## Table of mean nearest-neighbour distance, formation energy, density of states near the Fermi level and lattice parameter c for crystals of the NiAs type

For 10 crystals of the NiAs type, the table gives the mean nearest-neighbour distance, formation energy, density of states near the Fermi level and lattice parameter c as calculated with LDA using CP2K.

| crystal | mean nearest-neighbour distance (Å) | formation energy (eV/atom) | DOS within 0.2 eV of the Fermi level (states/eV per atom) | c (Å) |
|---|---|---|---|---|
| FeAs | 2.3849 | −0.1683 | 0.89 | 4.7954 |
| FeSb | 2.5258 | 0.0643 | 0.97 | 4.9191 |
| FeP | 2.2474 | −0.5314 | 0.85 | 4.9437 |
| CoTe | 2.5791 | 0.0121 | 0.83 | 5.2167 |
| CuTe | 2.6772 | 0.0124 | 0.46 | 5.2267 |
| CrP | 2.2809 | −0.6273 | 0.59 | 5.8829 |
| TiAs | 2.5555 | −1.0192 | 0.80 | 6.0326 |
| ZrGe | 2.7336 | −0.6180 | 0.34 | 6.7280 |
| SiSn | 2.7887 | 0.4168 | 0.52 | 6.9865 |
| TiTe | 2.7451 | −0.7029 | 0.74 | 7.1048 |

As a rule, the mean nearest-neighbour distance is larger where the lattice parameter c is larger, with some exceptions. Compared with FeAs, FeP has the larger lattice parameter c (4.9437 Å against 4.7954 Å) and still the smaller mean nearest-neighbour distance (2.2474 Å against 2.3849 Å).